# Data set on films with (001) faces: mean nearest-neighbour distance and work function

This section reports the mean nearest-neighbour distance and work function of 13 films with (001) faces. The values were calculated with SIESTA 5.4.2, using PBEsol.

| crystal | crystal structure | film | mean nearest-neighbour distance (Å) | work function (eV) |
|---|---|---|---|---|
| ScN(001) | rock salt | 13.5 Å | 2.195 | 3.33 |
| Si(001) | I4_1/amd | 10.6 Å | 2.448 | 4.35 |
| Ga(001) | Cmce | 13.4 Å | 2.502 | 4.03 |
| Cu2Rh(001) | I4/mmm | 16.4 Å | 2.531 | 4.38 |
| CuAg(001) | P4/nmm | 7.2 Å | 2.569 | 4.25 |
| WMo(001) | – | 13 Å, Mo at the surface | 2.675 | 4.50 |
| YS(001) | – | 11 Å, Y at the surface | 2.690 | 2.27 |
| NbW3Mo2(001) | – | 13 Å, Nb at the surface | 2.691 | 4.36 |
| Li9Al4(001) | C2/m | 5.2 Å | 2.695 | 2.26 |
| Pd(001) | fcc | 11.6 Å | 2.723 | 5.14 |
| Nb(001) | bcc | 9.8 Å | 2.765 | 3.07 |
| AuSn4(001) | – | 10 Å, Sn at the surface | 2.803 | 4.28 |
| Al(001) | fcc | 4.0 Å | 2.845 | 4.24 |

Of the crystals listed, Al(001) has the largest mean nearest-neighbour distance, 2.845 Å, and ScN(001) has the smallest mean nearest-neighbour distance, 2.195 Å. Within this set, the mean nearest-neighbour distance cannot be inferred from the work function in any clear way.